## Crystals of space group P1 that contain aluminium: band gap, density and volume per atom

The table lists band gap, density and volume per atom for 9 crystals of space group P1 that contain aluminium. All values were calculated at the PBEsol level with the unnamed code. PBEsol usually underestimates band gaps relative to measurements.

| crystal | band gap (eV) | density (g/cm³) | volume per atom (Å³) |
|---|---|---|---|
| Al3InN4 | 2.32 | 4.5 | 11.56 |
| AlN | 4.00 | 3.3 | 10.46 |
| Hf3Al3W2Mo2N10 | 0.00 | 10.9 | 9.98 |
| AlGaInBAs4 | 0.09 | 5.0 | 21.57 |
| AlGa3P4 | 1.43 | 3.7 | 20.21 |
| TiAl3 | 0.00 | 3.4 | 15.89 |
| Al2O3 | 3.96 | 2.5 | 13.45 |
| Sc5Al11N16 | 3.44 | 3.4 | 11.52 |
| ScAl3N4 | 3.39 | 3.4 | 11.21 |

A larger band gap mostly goes with a lower density here. The tendency does not hold for Al3InN4 compared with TiAl3. Al3InN4 has the larger band gap, 2.32 eV against 0.00 eV. Its density of 4.5 g/cm³ is still higher than the 3.4 g/cm³ of TiAl3.